# Results for crystals of space group Pm-3m: lattice parameter a and density of states near the Fermi level

The table lists lattice parameter a and density of states near the Fermi level for 8 crystals of space group Pm-3m. All values were calculated with revPBE in GPAW 26.7.0.

```
crystal  a (Å)  DOS within 0.2 eV of the Fermi level (states/eV per atom)
Hf4CN3    4.59                                                        0.3
Zr4CN3    4.63                                                        0.3
Ti4CN3    4.29                                                        0.4
ZrTi3N4   4.38                                                        0.4
Y3PbC     4.94                                                        0.5
MgNi3Si   4.26                                                        0.6
MgNi3B    3.89                                                        0.8
MgNi3C    3.84                                                        0.9
```

The table can be split by whether the crystals contain nickel. The 3 that do have a mean density of states near the Fermi level of 0.8 states/eV per atom. The others have a mean of 0.4 states/eV per atom. In general, the higher the density of states near the Fermi level, the smaller the lattice parameter a. Not every pair fits. For Y3PbC the density of states near the Fermi level is 0.5 states/eV per atom, for Hf4CN3 it is 0.3 states/eV per atom, so Y3PbC has the higher density of states near the Fermi level. Its lattice parameter a, 4.94 Å, is still larger than that of Hf4CN3, 4.59 Å.